### Point defects in crystals that contain scandium: distance to the site's neighbours and maximum gap near the Fermi level

For 13 point defects in crystals that contain scandium, the distance to the site's neighbours and maximum gap near the Fermi level were calculated with PBEsol in the unnamed plane-wave code. The results are listed in the table below.

```
crystal      crystal structure                      defect  mean distance to neighbours (Å)  max. gap near the Fermi level (eV)
Sc2S3                     Fddd  Bi-doped, cell of 40 atoms                           2.9535                                 0.2
Y6ScGaN8                  C2/m                     6.25% O                           2.4338                                 0.3
ScPdSb            half-Heusler  Sr-doped, cell of 24 atoms                           2.8699                                 0.4
BaScCuSe3                 Cmcm  Br-doped, cell of 36 atoms                           2.7726                                 0.7
ScGa2InO6                P-3m1  Pb-doped, cell of 30 atoms                           2.1932                                 1.0
MgScGaSnN4                  Pm   S-doped, cell of 32 atoms                           2.4358                                 1.2
Sc3Ga2InN6                  Cm  Hg-doped, cell of 48 atoms                           2.3699                                 1.3
LiScS2                    R-3m   O-doped, cell of 52 atoms                           2.5829                                 1.4
ScVO4                 I4_1/amd  Ta-doped, cell of 36 atoms                           1.8316                                 2.7
SrSc2O4                   Cmcm   K-doped, cell of 42 atoms                           2.5989                                 2.8
Sc2Ge2O7                  C2/m   S-doped, cell of 33 atoms                           2.1283                                 3.5
BaSc2Se4O12                P-1  Ga-doped, cell of 38 atoms                           1.7703                                 4.0
Sc2AlGaO6                   R3  Zn-doped, cell of 40 atoms                           2.0785                                 4.1
```

- The distance to the site's neighbours ranges from 1.7703 Å for Ga-doped BaSc2Se4O12 to 2.9535 Å for Bi-doped Sc2S3.
- In most of the table, where the maximum gap near the Fermi level is larger, the distance to the site's neighbours is smaller.
- K-doped SrSc2O4 and Pb-doped ScGa2InO6 run against this tendency. Although the maximum gap near the Fermi level of K-doped SrSc2O4 is larger, 2.8 eV as against 1.0 eV, its distance to the site's neighbours (2.5989 Å) is larger than that of Pb-doped ScGa2InO6 (2.1932 Å).
- Among the 6 crystals that contain oxygen, the distance to the site's neighbours averages 2.1001 Å, and among the others it averages 2.6312 Å.